# Mean nearest-neighbour distance and surface energy of films with (110) faces

Below are 11 films with (110) faces with their mean nearest-neighbour distance and surface energy, calculated with PBE using CP2K 2026.2.

| crystal | crystal structure | film | mean nearest-neighbour distance (Å) | surface energy (J/m²) |
|---|---|---|---|---|
| CsTlBrCl(110) | P4mm | 3.4 Å | 3.147 | 0.1 |
| YPbPSe(110) | P4/mmm | 11.8 Å | 2.843 | 0.4 |
| AgInTe2(110) | I-42d | 9.1 Å | 2.792 | 0.2 |
| AlSb(110) | zinc blende | 6.6 Å | 2.693 | 0.6 |
| GaAlAs2(110) | P4/mmm | 10.7 Å | 2.597 | 0.3 |
| Al4Ni(110) | I4/m | 17.3 Å | 2.553 | 0.8 |
| AlAs(110) | zinc blende | 10.1 Å | 2.465 | 0.7 |
| YInN2(110) | P4/mmm | 11.9 Å | 2.362 | 0.8 |
| CoSi2(110) | fluorite | 11.4 Å | 2.314 | 1.7 |
| BAs(110) | zinc blende | 5.1 Å | 2.058 | 1.5 |
| TaAlO4(110) | C2/m | 3.6 Å | 1.847 | 0.8 |

The range of surface energy runs from 0.1 J/m² for CsTlBrCl(110) up to 1.7 J/m² for CoSi2(110). As a rule, a larger mean nearest-neighbour distance comes with a lower surface energy here, with some exceptions. CoSi2(110) and TaAlO4(110) go against this. CoSi2(110) has the larger mean nearest-neighbour distance (2.314 Å against 1.847 Å), yet its surface energy is higher (1.7 J/m² against 0.8 J/m²).